### Copper-doped crystals: calculated maximum gap near the Fermi level, maximum atomic spin moment and substitution energy

Calculated maximum gap near the Fermi level, maximum atomic spin moment and substitution energy of 11 copper-doped crystals are collected in the table. All values were obtained with PBEsol in VASP 6.6.1.

| crystal | crystal structure | defect | max. gap near the Fermi level (eV) | max. spin moment of an atom (μB) | substitution energy (eV) |
|---|---|---|---|---|---|
| CrAgSe2 | R3m | Cu-doped, cell of 28 atoms | 0.25 | 2.936 | 0.11 |
| Sn3PbO4 | – | Cu-doped, sheet, cell of 32 atoms | 1.63 | 0.539 | 1.42 |
| CdSnO3 | Pnma | Cu-doped, cell of 40 atoms | 0.32 | 0.574 | 2.21 |
| Mg3ZnO4 | C2/m | Cu-doped, cell of 32 atoms | 2.06 | 0.592 | 2.22 |
| Zn2PHO5 | P-1 | Cu-doped, cell of 36 atoms | 2.00 | 0.624 | 2.25 |
| Mg3H3N | Pm-3m | Cu-doped, cell of 28 atoms | 2.00 | 0.396 | 2.84 |
| PbF2 | Immm | Cu-doped, +1.6% biaxial strain in the (110) plane, cell of 24 atoms | 2.99 | 0.698 | 3.58 |
| MgO | rock salt | Cu-doped, cell of 32 atoms | 2.96 | 0.602 | 5.09 |
| MgCdSiSnO6 | R3 | Cu-doped, cell of 40 atoms | 1.41 | 0.612 | 5.43 |
| MgF2 | P4_2/mnm | Cu-doped, −2.4% biaxial strain in the (001) plane, cell of 24 atoms | 4.09 | 0.750 | 6.52 |
| ZrHfO4 | P-4m2 | Cu-doped, cell of 24 atoms | 3.32 | 0.330 | 11.57 |

Where the substitution energy is higher, the maximum gap near the Fermi level is usually larger too. Compared with Cu-doped Mg3ZnO4, Cu-doped MgCdSiSnO6 has a higher substitution energy (5.43 eV against 2.22 eV) but a smaller maximum gap near the Fermi level (1.41 eV against 2.06 eV), contrary to the trend. Cu-doped MgF2 has the largest maximum gap near the Fermi level in the table, and Cu-doped CrAgSe2 has the smallest maximum gap near the Fermi level. Defect energies are for neutral defects, with atoms exchanged with the pure elements.